Volume per atom, Poisson's ratio, formation energy and maximum zone-centre phonon frequency without LO shift of crystals of space group Pmm2

Here we compare 14 crystals of space group Pmm2. For each one the table gives the volume per atom, Poisson's ratio, formation energy and maximum zone-centre phonon frequency without LO shift. The values come from MACE-MPA-0 calculations in MACE.

| crystal | volume per atom (Å³) | Poisson's ratio | formation energy (eV/atom) | max. phonon at Γ, no LO shift (cm⁻¹) |
|---|---|---|---|---|
| Hf2TiNbSi8 | 15.36 | 0.2360 | -0.54 | 440 |
| Ba2SrHf3O9 | 14.64 | 0.2483 | -3.53 | 785 |
| Li2TaNbO6 | 13.00 | 0.2755 | -2.70 | 842 |
| KNb2BiO6 | 13.90 | 0.2970 | -2.22 | 477 |
| FeCo2Ni4Au | 12.03 | 0.3016 | 0.05 | 240 |
| GaIn5N6 | 15.35 | 0.3096 | -0.02 | 600 |
| VMoN2 | 9.38 | 0.3106 | -0.68 | 500 |
| NbMoN2 | 10.47 | 0.3262 | -0.68 | 554 |
| Co5PdSi5Ge | 11.91 | 0.3275 | -0.35 | 353 |
| TaMoN2 | 10.48 | 0.3322 | -0.69 | 568 |
| CoNiPt2 | 13.60 | 0.3415 | -0.06 | 216 |
| Co3Ag3Sn2 | 16.25 | 0.3416 | 0.22 | 196 |
| AlAg6Sb | 18.65 | 0.3870 | 0.00 | 188 |
| NiCuAg4Sb2 | 18.02 | 0.4159 | 0.09 | 156 |

The Poisson's ratio ranges from 0.2360 for Hf2TiNbSi8 to 0.4159 for NiCuAg4Sb2. As a rule, a higher Poisson's ratio comes with a lower maximum zone-centre phonon frequency without LO shift. The rule is a tendency, not a law.

An exception is GaIn5N6 against Hf2TiNbSi8. Its Poisson's ratio is higher (0.3096 against 0.2360), yet its maximum zone-centre phonon frequency without LO shift is higher (600 cm⁻¹ against 440 cm⁻¹). TaMoN2 and FeCo2Ni4Au also break the trend. TaMoN2 has the higher Poisson's ratio, 0.3322 against 0.3016. Yet its maximum zone-centre phonon frequency without LO shift is higher than that of FeCo2Ni4Au, 568 cm⁻¹ against 240 cm⁻¹.